### Minimum optical phonon frequency, formation energy and maximum zone-centre phonon frequency without LO shift of selected crystals of space group C2/m that contain oxygen

Below are 12 crystals of space group C2/m that contain oxygen with their minimum optical phonon frequency, formation energy and maximum zone-centre phonon frequency without LO shift. The values come from SevenNet-l3i5 calculations in SevenNet. The mean atomic mass needs no calculation beyond the formula itself.

| crystal | min. optical phonon at Γ (cm⁻¹) | formation energy (eV/atom) | max. phonon at Γ, no LO shift (cm⁻¹) | mean atomic mass (u) |
|---|---|---|---|---|
| Li2Al3CuO6 | −139 | −2.394 | 715.8 | 21 |
| Na2AlGaO4 | 168 | −2.167 | 574.9 | 26 |
| MgZn2SnO4 | −71 | −1.450 | 452.9 | 42 |
| Li2Al3AgO6 | 38 | −2.343 | 679.1 | 25 |
| Sr2AgAuO4 | 66 | −1.533 | 542.0 | 68 |
| ZrHf2NbO8 | 67 | −3.153 | 731.1 | 56 |
| GdAlO3 | −92 | −3.064 | 758.2 | 46 |
| In4PClO4 | −58 | −1.099 | 546.5 | 59 |
| Sr2CuAuO4 | 60 | −1.578 | 559.4 | 62 |
| Zr3HfO8 | 93 | −3.352 | 751.9 | 48 |
| Na8NbGaO8 | −116 | −1.553 | 722.3 | 26 |
| Li2Al3AuO6 | 85 | −2.348 | 721.6 | 32 |

The extremes of maximum zone-centre phonon frequency without LO shift are GdAlO3 with 758.2 cm⁻¹ and MgZn2SnO4 with 452.9 cm⁻¹. Where the formation energy is higher, the maximum zone-centre phonon frequency without LO shift is mostly lower. The tendency does not hold for Na8NbGaO8 and Li2Al3AgO6. Although Na8NbGaO8 has the higher formation energy of the two (−1.553 eV/atom, −2.343 eV/atom), its maximum zone-centre phonon frequency without LO shift of 722.3 cm⁻¹ is higher than the 679.1 cm⁻¹ of Li2Al3AgO6.

Any negative number among the tabulated phonon frequencies represents an imaginary frequency. Hence the structure is not stable in this arrangement.